Screening point defects in crystals that contain oxygen by defect formation energy and maximum shift of a host atom

The defect formation energy and maximum shift of a host atom shown below for 8 point defects in crystals that contain oxygen were calculated with PBEsol, with every run done in VASP 6.6.1.

| crystal | crystal structure | defect | defect formation energy (eV) | max. shift of a host atom (Å) |
|---|---|---|---|---|
| CsOs2O6 | Fd-3m | Cs interstitial, cell of 37 atoms | 0.072 | 0.95 |
| Li2TaSbO6 | R3 | Li interstitial, cell of 41 atoms | -0.629 | 0.48 |
| ZrNbO4 | P-4m2 | Zr-on-Nb antisite, cell of 24 atoms | -3.297 | 0.27 |
| MnCr2O4 | I4_1md | Cr vacancy, cell of 27 atoms | 3.153 | 0.26 |
| YTaO4 | P2/c | Li interstitial, cell of 25 atoms | 1.004 | 0.20 |
| SiGeO4 | Cmmm | O vacancy (next to 2 Ge and 1 Si), cell of 23 atoms | 4.825 | 0.17 |
| ScTaO4 | Pc | Ta-on-Sc antisite, cell of 24 atoms | 3.746 | 0.14 |
| CaCuO2 | P4/mmm | O vacancy, cell of 31 atoms | 2.481 | 0.13 |

Crystals with a higher defect formation energy tend to have a smaller maximum shift of a host atom, though not without exceptions. The Cs interstitial in CsOs2O6 goes against the trend when set beside the Zr-on-Nb antisite in ZrNbO4. Its defect formation energy is higher, 0.072 eV against -3.297 eV, while its maximum shift of a host atom is larger, 0.95 Å against 0.27 Å.

The tendency fails for the O vacancy in SiGeO4 and the O vacancy in CaCuO2 as well. Although the O vacancy in SiGeO4 is the one with the higher defect formation energy, at 4.825 eV versus 2.481 eV, its maximum shift of a host atom of 0.17 Å is larger than the 0.13 Å of the O vacancy in CaCuO2. The defect formation energy ranges from -3.297 eV for the Zr-on-Nb antisite in ZrNbO4 to 4.825 eV for the O vacancy in SiGeO4.